The outward shift of the neighbours, defect formation energy and maximum shift of a host atom shown here for 10 point defects in crystals that contain gallium come from PBEsol calculations run in the unnamed code.

\begin{tabular}{lrrrrr}
\hline
crystal & crystal structure & defect & mean outward shift of neighbours (Å) & defect formation energy (eV) & max. shift of a host atom (Å) \\
\hline
Mg2VGaP4 & I-4 & V-on-Mg antisite (site 1 of 2), cell of 32 atoms & -0.21 & 1.3 & 0.227 \\
Ga3Te2Se & – & Ga vacancy (site 6 of 6), sheet, cell of 35 atoms & -0.18 & 2.7 & 0.597 \\
GaP & zinc blende & Ga vacancy, cell of 31 atoms & -0.15 & 3.6 & 0.151 \\
ScZn3GaO6 & R3m & Ga-on-Zn antisite (site 3 of 3), cell of 33 atoms & -0.09 & 0.0 & 0.098 \\
ThGa & Pnma & Th vacancy (site 2 of 2), cell of 31 atoms & -0.03 & 2.4 & 0.084 \\
Al5GaAs2P4 & P3m1 & Ga-on-P antisite (site 1 of 4), cell of 36 atoms & 0.10 & 3.5 & 0.103 \\
MgAlGaSe4 & I-4 & Se-on-Mg antisite, cell of 35 atoms & 0.12 & 3.7 & 0.278 \\
Al2GaB2As5 & Imm2 & As-on-Al antisite (site 2 of 2), cell of 50 atoms & 0.12 & 2.2 & 0.140 \\
GaAlP2 & P4/mmm & Al-on-P antisite (next to 4 Al and 2 Ga), cell of 32 atoms & 0.17 & 1.3 & 0.186 \\
Al4GaSb5 & Imm2 & Sb-on-Ga antisite, cell of 50 atoms & 0.28 & 1.6 & 0.293 \\
\hline
\end{tabular}

Of all entries, the Sb-on-Ga antisite in Al4GaSb5 has the largest outward shift of the neighbours, at 0.28 Å, and the V-on-Mg antisite in Mg2VGaP4 the smallest, at -0.21 Å. Outward shift of the neighbours shows no clear dependence on maximum shift of a host atom here. Averaged over the 5 crystals that contain aluminium, the outward shift of the neighbours is 0.16 Å. For the rest it is -0.13 Å.

Defect energies refer to neutral defects and to atoms exchanged with the pure elements.